**Crystals that contain yttrium with their calculated shear modulus and entropy at 298 K**

This table gives calculated shear modulus and entropy at 298 K for 11 crystals that contain yttrium. The method is PET-OMAD-S, and the calculations were done in UPET.

```
crystal,shear modulus (GPa),entropy at 298 K (J/(K·mol of atoms))
YHf2B6 (R-3m),192,14.89
YCo2B2 (I4/mmm),107,19.45
YTaO4 (P2/c),71,19.29
YAs (rock salt),50,34.11
Y4PS3 (Pm-3m),46,28.78
Y3Cu2Au (P-3m1),33,45.32
Y3TlC (Pm-3m),64,36.54
Y3Mg2Tl (P-3m1),20,41.01
YMg2B6 (R-3m),126,13.05
LuY3Ni4Sb4 (P-43m),56,35.09
NaLi2Y3S6 (C2/m),29,30.05
```

Crystals with a higher shear modulus tend to have a lower entropy at 298 K. Compare Y3TlC with Y4PS3. With 64 GPa against 46 GPa, Y3TlC has the higher shear modulus. Its entropy at 298 K, however, is higher, at 36.54 J/(K·mol of atoms) against 28.78 J/(K·mol of atoms). The tendency also fails for LuY3Ni4Sb4 and NaLi2Y3S6. With 56 GPa against 29 GPa, LuY3Ni4Sb4 has the higher shear modulus, but its entropy at 298 K is higher: 35.09 J/(K·mol of atoms) compared with 30.05 J/(K·mol of atoms) for NaLi2Y3S6.